### Minimum direct gap, electron affinity and ionisation energy of films that contain zinc

The following table holds calculated values. It gives the minimum direct gap, electron affinity and ionisation energy for 10 films that contain zinc. The calculations used PBE+D3 in SIESTA. The structures used here were not relaxed with the same method. Their relaxation had been done with PBE.

```
crystal           crystal structure   film  minimum direct gap (eV)  electron affinity (eV)  ionisation energy (eV)
InGaZnO4(11-20)                 R3m  8.4 Å                      1.5                     4.7                   6.074
ZnGeP2(110)                   I-42d  7.8 Å                      1.1                     4.6                   5.300
ZnCdHgS3(010)                    Cm  8.1 Å                      1.7                     4.1                   5.760
ZnGeN2(100)                  Pna2_1  5.5 Å                      1.7                     3.8                   5.423
Zn2Cd3TeSe4(010)                 Cm  6.5 Å                      1.8                     3.7                   5.492
ZnCd2Te3(100)                 I-4m2  9.1 Å                      1.6                     3.7                   5.254
ZnHgTeS(11-20)                  R3m  4.3 Å                      2.1                     3.4                   5.460
MgZnO2(11-20)                  P3m1  9.9 Å                      2.1                     3.4                   5.488
Zn4CdSe4S(100)                 Imm2  4.1 Å                      2.7                     3.3                   5.976
Zn2TeS(11-20)                   R3m  6.2 Å                      2.2                     3.2                   5.429
```

The minimum direct gap ranges from 1.1 eV for ZnGeP2(110) to 2.7 eV for Zn4CdSe4S(100). Where the minimum direct gap is larger, the electron affinity is usually smaller. ZnCdHgS3(010) and ZnCd2Te3(100) form an exception. ZnCdHgS3(010) has the larger minimum direct gap of the two, with 1.7 eV against 1.6 eV. Its electron affinity, however, is larger, with 4.1 eV against 3.7 eV. The 4 crystals that contain sulfur have a mean minimum direct gap of 2.2 eV. The remaining crystals have a mean of 1.6 eV.